The table lists the calculated minimum direct gap, electron affinity and ionisation energy of 10 films with (11-20) faces. All values were obtained with HSE06 in the unnamed code. The geometries were not relaxed in these calculations but had been optimized earlier with PBEsol.

```
crystal	crystal structure	film	minimum direct gap (eV)	electron affinity (eV)	ionisation energy (eV)
Mg2ZnO3(11-20)	P-3m1	9.0 Å	2.95	2.663	5.607
ScAl2InN4(11-20)	P3m1	6.6 Å	2.57	2.854	5.426
CuAgI2(11-20)	P3m1	10.8 Å	2.71	3.176	5.889
GaIn3AsN3(11-20)	P3m1	3.6 Å	2.29	3.620	5.861
GaIn3N4(11-20)	R3m	3.4 Å	2.27	3.867	6.078
CoAgO2(11-20)	P6_3/mmc	7.1 Å	1.86	3.887	5.693
Al2GaSb3(11-20)	P3m1	8.7 Å	1.65	3.962	5.147
Ga2AsN(11-20)	P3m1	9.0 Å	0.97	4.032	5.002
GaAgBrN(11-20)	R3m	8.3 Å	1.68	5.263	6.941
MgPbO3(11-20)	R3c	5.4 Å	2.09	5.739	7.787
```

The minimum direct gap is largest for Mg2ZnO3(11-20) (2.95 eV) and smallest for Ga2AsN(11-20) (0.97 eV). The minimum direct gaps and electron affinities in the table are broadly anticorrelated: crystals with a larger minimum direct gap mostly show a smaller electron affinity.

Counter to this tendency, the electron affinity of MgPbO3(11-20) (5.739 eV) is larger than that of Al2GaSb3(11-20) (3.962 eV), even though the minimum direct gap of MgPbO3(11-20) is larger (2.09 eV vs 1.65 eV). For Al2GaSb3(11-20) and GaAgBrN(11-20), nearly identical minimum direct gaps (1.65 eV vs 1.68 eV) are accompanied by distinctly different electron affinities (3.962 eV vs 5.263 eV).